Point defects in crystals that contain gallium compared by outward shift of the neighbours, maximum shift of a host atom and defect formation energy

We calculated the outward shift of the neighbours, maximum shift of a host atom and defect formation energy of 13 point defects in crystals that contain gallium with PET-OMAD-S+D3(BJ), using UPET, and collected the results in the table below.

```
crystal     crystal structure                                                                                defect  mean outward shift of neighbours (Å)  max. shift of a host atom (Å)  defect formation energy (eV)
GaInN2                    R3m                                                   In-on-Ga antisite, cell of 28 atoms                                  0.16                          0.164                          0.95
Ga4Te3S                  P3m1            Te-on-S antisite, −2% biaxial strain in the (0001) plane, cell of 32 atoms                                  0.15                          0.149                          0.57
YSc4GaN6                 P2/m                                             N vacancy (site 4 of 4), cell of 23 atoms                                  0.06                          0.149                          4.43
AlGaInSb3                P3m1                                                   Al-on-Ga antisite, cell of 24 atoms                                  0.01                          0.014                          0.06
Al3Ga2Sb5                 R3m                                     Ga-on-Al antisite (site 1 of 3), cell of 30 atoms                                 -0.01                          0.014                         -0.06
GaIn2N3                    Pm                                             N vacancy (site 4 of 6), cell of 23 atoms                                 -0.02                          0.208                          1.77
AlGa2InS6                  R3                                             S vacancy (site 2 of 2), cell of 29 atoms                                 -0.09                          1.078                          2.66
GaIn3Sb4                 Amm2                                  Sb vacancy (next to 2 Ga and 2 In), cell of 31 atoms                                 -0.11                          0.738                          2.48
Al2GaInSe6                 R3                                            Se vacancy (site 1 of 2), cell of 29 atoms                                 -0.13                          1.328                          2.35
AlGa2As3                   Cm                                            Al vacancy (site 1 of 2), cell of 23 atoms                                 -0.24                          0.370                          3.42
AlGa2AsP2                P3m1                                                          As vacancy, cell of 23 atoms                                 -0.25                          0.278                          2.96
GaSe                      R3m  Se vacancy (site 1 of 2), −1.5% biaxial strain in the (0001) plane, cell of 27 atoms                                 -0.38                          0.433                          2.67
Ga2SbAs                 P-4m2                                                          Ga vacancy, cell of 31 atoms                                 -0.40                          0.545                          1.97
```

For the outward shift of the neighbours, the range runs from -0.40 Å for the Ga vacancy in Ga2SbAs up to 0.16 Å for the In-on-Ga antisite in GaInN2. The maximum shift of a host atom and the outward shift of the neighbours mostly move in opposite directions here. A crystal with a larger maximum shift of a host atom usually has a smaller outward shift of the neighbours. One exception is the S vacancy in AlGa2InS6 compared with the As vacancy in AlGa2AsP2: the S vacancy in AlGa2InS6 has the larger maximum shift of a host atom of the two (1.078 Å against 0.278 Å), yet its outward shift of the neighbours is larger (-0.09 Å against -0.25 Å).